Calculations with r2SCAN in VASP 6.6.1 gave volumes per atom for 16 crystals that contain oxygen, as tabulated below. Mean atomic mass comes directly from the chemical formula, not from the calculations.

```
crystal             volume per atom (Å³)  mean atomic mass (u)
YVO4 (I4_1/amd)                    13.36                 33.97
WO2 (Pbcn)                         10.99                 71.95
Ta2PdO6 (Cmmm)                     11.95                 62.70
ReMoO6 (P4/mbm)                    13.29                 47.27
Mg2ZrTiO6 (P4/mmm)                 12.44                 28.37
LuYAl2O6 (R3)                      11.16                 41.38
W2MoO9 (P-3m1)                     13.75                 50.64
HfZn3SnO7 (I4mm)                   12.71                 50.44
YIn3O6 (Pm)                        12.57                 52.94
KClO3 (Pnma)                       16.87                 24.51
TaVO5 (I4mm)                       17.00                 44.56
Co4Cu3PtO8 (R-3m)                   9.93                 46.84
Mg3Zn3Se5O (R32)                   21.56                 56.66
BaSrO2 (P-6m2)                     18.73                 64.24
LuOF (R-3m)                        12.48                 69.99
GeO2 (P4_12_12)                    14.69                 34.88
```

Mg3Zn3Se5O has the largest volume per atom, 21.56 Å³, and Co4Cu3PtO8 the smallest, 9.93 Å³. The data show no consistent pattern between volume per atom and mean atomic mass. With almost equal volume per atom (10.99 Å³, 11.16 Å³), WO2 and LuYAl2O6 still differ in mean atomic mass, at 71.95 u and 41.38 u.